Calculated shear modulus and transverse speed of sound of crystals that contain antimony

In the table that follows, 13 crystals that contain antimony are listed together with their shear modulus and transverse speed of sound. These values were not measured but calculated, with MACE-MPA-0 in MACE 0.3.16.

| crystal | shear modulus (GPa) | transverse speed of sound (km/s) |
|---|---|---|
| Li3V2SbO6 (C2/m) | 36 | 2.863 |
| AlGaSbP (P222_1) | 33 | 2.828 |
| Al12BiSb4AsP6 (Cm) | 29 | 2.819 |
| Ga4SbAs2P (Pmm2) | 33 | 2.559 |
| Mg14InSb (P-6m2) | 15 | 2.426 |
| ScPdSb (half-Heusler) | 35 | 2.239 |
| BaSr2CaSb2O (I4mm) | 22 | 2.176 |
| AlGa2In3Sb6 (P31m) | 21 | 2.025 |
| Ga7SbAs8 (Pm) | 21 | 2.009 |
| Al3InSb3N (R3m) | 17 | 1.873 |
| AlGa3Sb2N2 (Cm) | 17 | 1.741 |
| In3Sb2P (Cmcm) | 17 | 1.601 |
| BiSb3Te4Se2 (Cm) | 10 | 1.274 |

- The shear modulus and the transverse speed of sound went largely together: a higher shear modulus usually came with a higher transverse speed of sound.
- This did not hold for Ga7SbAs8 and Mg14InSb. The shear modulus of Ga7SbAs8 was higher (21 GPa against 15 GPa), while its transverse speed of sound was lower (2.009 km/s against 2.426 km/s).
- The transverse speed of sound ranged from 1.274 km/s for BiSb3Te4Se2 to 2.863 km/s for Li3V2SbO6.